Calculations with PBE in ABINIT yield the gap between filled and empty levels and defect formation energy of 9 point defects in crystals that contain arsenic, which the table collects.

| crystal | crystal structure | defect | gap between filled and empty levels (eV) | defect formation energy (eV) |
|---|---|---|---|---|
| Al2GaAsP2 | Cm | Ga-on-Al antisite (site 2 of 4), cell of 24 atoms | 1.46 | 0.4 |
| Ga5As3P2 | I-4m2 | As vacancy (site 1 of 2), cell of 29 atoms | 0.00 | 3.1 |
| Ga2AsP | P-4m2 | P-on-As antisite, cell of 32 atoms | 0.82 | -0.2 |
| Ga4AsP3 | Amm2 | P vacancy (site 1 of 2), cell of 31 atoms | 0.00 | 3.1 |
| Ga4Sb3As | Amm2 | As-on-Sb antisite (site 2 of 2), cell of 32 atoms | 0.00 | -0.3 |
| GaIn4AsP4 | R3m | As-on-P antisite (site 3 of 4), cell of 30 atoms | 0.03 | -0.1 |
| Al5GaAs4P2 | Cm | As-on-P antisite, cell of 36 atoms | 1.44 | 0.3 |
| Al5GaAs5P | Pm | Ga-on-Al antisite (site 1 of 5), cell of 24 atoms | 1.37 | 0.3 |
| Ga4As3P | P-43m | As-on-P antisite, cell of 32 atoms | 0.46 | 0.1 |

Between defect formation energy and gap between filled and empty levels, the values in the table reveal no clear connection. The 3 crystals that contain aluminium have a mean gap between filled and empty levels of 1.42 eV, the others one of 0.22 eV. The defects carry no charge, and atoms removed or added are exchanged with the pure elements.